**Calculated maximum gap near the Fermi level and outward shift of the neighbours of point defects in crystals that contain aluminium**

Consider 10 point defects in crystals that contain aluminium. For each of them, maximum gap near the Fermi level and outward shift of the neighbours were calculated with r2SCAN, using VASP 6.6.1, and the results are collected in the table.

```
crystal      crystal structure                                               defect  max. gap near the Fermi level (eV)  mean outward shift of neighbours (Å)
Al6GaSb2As5                R3m    As-on-Sb antisite (site 2 of 2), cell of 42 atoms                               0.598                                  −0.1
Al3InN4                  P-43m                  Al-on-In antisite, cell of 32 atoms                               3.148                                  −0.2
AlGa2AsP2                 P3m1                   P-on-Al antisite, cell of 24 atoms                               0.324                                   0.0
InAlN2                    P3m1  N vacancy (next to 3 Al and 1 In), cell of 35 atoms                               1.853                                   0.1
Al2In3As3P2                R3m     Al-on-P antisite (site 2 of 2), cell of 30 atoms                               0.564                                   0.1
Al2In3As2P3                 Cm     P-on-In antisite (site 2 of 3), cell of 30 atoms                               0.585                                  −0.1
Sc2AlInN4                P-4m2                         Al vacancy, cell of 31 atoms                               1.185                                   0.5
Al5GaAs6                  Pmm2           Al vacancy (site 3 of 3), cell of 23 atoms                               1.602                                   0.3
Al3In2As5                  R3m           As vacancy (site 4 of 5), cell of 29 atoms                               0.745                                  −0.3
Al3GaAs2P2                  Pm                         Ga vacancy, cell of 31 atoms                               1.137                                   0.0
```

The outward shift of the neighbours ranges from −0.3 Å for the As vacancy in Al3In2As5 up to 0.5 Å for the Al vacancy in Sc2AlInN4. If the crystals are sorted by outward shift of the neighbours, the maximum gap near the Fermi level column does not follow in any clear way.